Below are 11 point defects in crystals that contain strontium with their change in volume per atom and density of states near the Fermi level, all calculated with PBEsol using GPAW.

| crystal | crystal structure | defect | change in volume (%) | DOS within 0.4 eV of the Fermi level (states/eV per atom) |
|---|---|---|---|---|
| SrZn13 | Fm-3c | Au-doped, cell of 28 atoms | 1.7 | 0.16 |
| SrAl2Si2 | P-3m1 | In-doped, cell of 30 atoms | 1.9 | 0.22 |
| RbSr3AsSe2 | P4/mmm | Te-doped, cell of 28 atoms | 1.6 | 0.23 |
| SrAl2GaAs | P3m1 | Cd-doped, cell of 30 atoms | 1.2 | 0.31 |
| SrHfZn4Sb4 | P2/m | 25% In | 4.7 | 0.39 |
| SrAl2 | cubic Laves | 12.5% Ba | 1.0 | 0.50 |
| SrAg2 | Imma | Hf-doped, cell of 24 atoms | -3.4 | 0.53 |
| SrPd2Ge2 | I4/mmm | As-doped, cell of 25 atoms | 0.0 | 0.53 |
| BaSrAlGa3 | P3m1 | Na-doped, cell of 24 atoms | -1.0 | 0.57 |
| SrCu2As2 | P-3m1 | 16.7% S | -1.6 | 0.61 |
| SrCd | CsCl type | 12.5% Zr | -5.5 | 0.71 |

As a tendency, the density of states near the Fermi level is lower where the change in volume per atom is larger. The tendency does not hold for SrHfZn4Sb4 with 25% In against Au-doped SrZn13. With a change in volume per atom of 4.7 % against 1.7 %, SrHfZn4Sb4 with 25% In still has a density of states near the Fermi level of 0.39 states/eV per atom, which is higher than the 0.16 states/eV per atom of Au-doped SrZn13. At 4.7 %, the change in volume per atom of SrHfZn4Sb4 with 25% In is the largest. At -5.5 %, that of SrCd with 12.5% Zr is the smallest.